**Densities of states near the Fermi level for a set of crystals that contain carbon**

The table below lists the densities of states near the Fermi level of 10 crystals that contain carbon, calculated with r2SCAN in VASP. The relaxation of the structures was done separately, with PBE, before these calculations. The mean atomic mass needs no calculation of this kind, since it follows from the formula of each crystal.

```
crystal	structure	DOS within 0.2 eV of the Fermi level (states/eV per atom)	mean atomic mass (u)
SiC	WC type	0.27	20.05
TaSi4C5	P3m1	0.23	35.33
Al2CuGeC	P3m1	0.24	40.43
ZrTiC2	R-3m	0.13	40.78
RuCS	Pmn2_1	0.20	48.38
Zr2NbCN2	Immm	0.33	52.56
Zr3C	P6_322	0.84	71.42
Zr2Hf2C3N	R3m	0.15	73.68
HfWMoC2	R3m	0.65	96.46
Ta2CO	P-6m2	0.04	97.48
```

Comparing the density of states near the Fermi level with the mean atomic mass, there is no clear relation between them for this set of crystals. Of all the crystals here, Zr3C has the highest density of states near the Fermi level (0.84 states/eV per atom), while Ta2CO has the lowest (0.04 states/eV per atom).